Table of maximum shift of a host atom and density of states near the Fermi level for point defects in crystals that contain nickel

Below are calculated maximum shift of a host atom and density of states near the Fermi level for 6 point defects in crystals that contain nickel. Method: PBEsol, program: unnamed code.

```
crystal	crystal structure	defect	max. shift of a host atom (Å)	DOS within 0.4 eV of the Fermi level (states/eV per atom)
Al7Ni	C2/m	Al vacancy (next to 11 Al and 1 Ni), cell of 31 atoms	0.32	0.42
HfCoNiSi2	C2/m	Ni vacancy, cell of 29 atoms	0.26	0.59
NiAsP	Pca2_1	Ni vacancy, cell of 23 atoms	0.15	0.36
Co3NiSi4	R3	Si vacancy (next to 6 Co, 1 Ni and 6 Si), cell of 31 atoms	0.12	0.35
Al2NiRu	Heusler	Al-on-Ru antisite, cell of 32 atoms	0.07	0.40
Al3CoNi2	P-3m1	Ni-on-Al antisite (next to 2 Co and 6 Ni), cell of 36 atoms	0.05	0.63
```

Of all the crystals here, the Ni-on-Al antisite in Al3CoNi2 has the smallest maximum shift of a host atom, 0.05 Å, and the Al vacancy in Al7Ni the largest, 0.32 Å. Maximum shift of a host atom and density of states near the Fermi level don't follow each other in any obvious way here.